Using GPAW 26.7.0 with PBE+D3(BJ), I obtained the minimum direct gaps of 10 crystals that contain iodine, listed in the table below. Before these calculations, I relaxed all structures with PBEsol. The column with the mean atomic mass is determined by the formula of each crystal rather than by the calculations.

```json
[
  {"crystal": "LiI (NiAs type)", "minimum direct gap (eV)": 4.5, "mean atomic mass (u)": 66.92},
  {"crystal": "LiI (wurtzite)", "minimum direct gap (eV)": 4.5, "mean atomic mass (u)": 66.92},
  {"crystal": "LiI (CsCl type)", "minimum direct gap (eV)": 2.4, "mean atomic mass (u)": 66.92},
  {"crystal": "LiI (zinc blende)", "minimum direct gap (eV)": 4.5, "mean atomic mass (u)": 66.92},
  {"crystal": "NaI (rock salt)", "minimum direct gap (eV)": 3.8, "mean atomic mass (u)": 74.95},
  {"crystal": "Cs2GeSnI6 (P4/m)", "minimum direct gap (eV)": 0.2, "mean atomic mass (u)": 121.86},
  {"crystal": "Cs2AgSbI6 (Fm-3m)", "minimum direct gap (eV)": 1.4, "mean atomic mass (u)": 125.69},
  {"crystal": "Ag2HgI4 (I-4)", "minimum direct gap (eV)": 1.2, "mean atomic mass (u)": 131.99},
  {"crystal": "RbPb2I5 (I4/mcm)", "minimum direct gap (eV)": 1.9, "mean atomic mass (u)": 141.80},
  {"crystal": "CsPbI3 (cubic perovskite)", "minimum direct gap (eV)": 1.3, "mean atomic mass (u)": 144.16}
]
```

The mean minimum direct gap is 4.0 eV among the 4 crystals that contain lithium and 1.6 eV among the others. There is a general tendency for the minimum direct gap to be smaller when the mean atomic mass is higher. The tendency does not hold for RbPb2I5 and Cs2GeSnI6. The mean atomic mass of RbPb2I5 is higher (141.80 u, against 121.86 u for Cs2GeSnI6). Its minimum direct gap is larger (1.9 eV, against 0.2 eV).